The following table holds 13 point defects in crystals that contain tin. For each of them the outward shift of the neighbours and maximum gap near the Fermi level were calculated with PBE, and the program used was VASP.

```
crystal     crystal structure                                                       defect  mean outward shift of neighbours (Å)  max. gap near the Fermi level (eV)
Mg4SiSnO8                P2/m                   Mg vacancy (5-fold site), cell of 27 atoms                                 0.160                               3.007
Hf2SiSnO8               I-4m2            Sn-on-Hf antisite (8-fold site), cell of 24 atoms                                 0.018                               2.433
Si2GeSnO8                Cmm2            Sn-on-Si antisite (site 2 of 2), cell of 24 atoms                                 0.172                               2.317
KSn2Br5                I4/mcm                                 Sn vacancy, cell of 31 atoms                                 0.091                               1.691
HfSnO4                 Pmn2_1                   O vacancy (next to 3 Hf), cell of 23 atoms                                 0.017                               1.555
SnSiO4               I4_1/amd                                 Si vacancy, cell of 35 atoms                                 0.034                               1.292
Si4SnC5                   R3m                    C vacancy (site 4 of 5), cell of 29 atoms                                -0.027                               1.258
Ge4SnTe4S                 R3m                   Ge vacancy (site 1 of 4), cell of 29 atoms                                 0.070                               0.799
Zn2SnO4                spinel                          Zn-on-Sn antisite, cell of 28 atoms                                 0.016                               0.725
SnPbTeS                   R3m                                  S vacancy, cell of 27 atoms                                -0.044                               0.294
Si5Ge6Sn                   Pm            Si-on-Ge antisite (site 6 of 6), cell of 24 atoms                                -0.035                               0.256
SiGe3Sn2N8                 C2                   Ge vacancy (site 1 of 2), cell of 27 atoms                                 0.029                               0.256
Si4Ge3Sn3                 R3m  Si-on-Ge antisite (next to 1 Ge and 3 Si), cell of 30 atoms                                -0.052                               0.232
```

On the whole, the outward shift of the neighbours is larger where the maximum gap near the Fermi level is larger, although this is a tendency and not a strict rule. The C vacancy in Si4SnC5 and the Ge vacancy in SiGe3Sn2N8 go against this. Although the C vacancy in Si4SnC5 has the larger maximum gap near the Fermi level of the two (1.258 eV and 0.256 eV), its outward shift of the neighbours of -0.027 Å is smaller than the 0.029 Å of the Ge vacancy in SiGe3Sn2N8.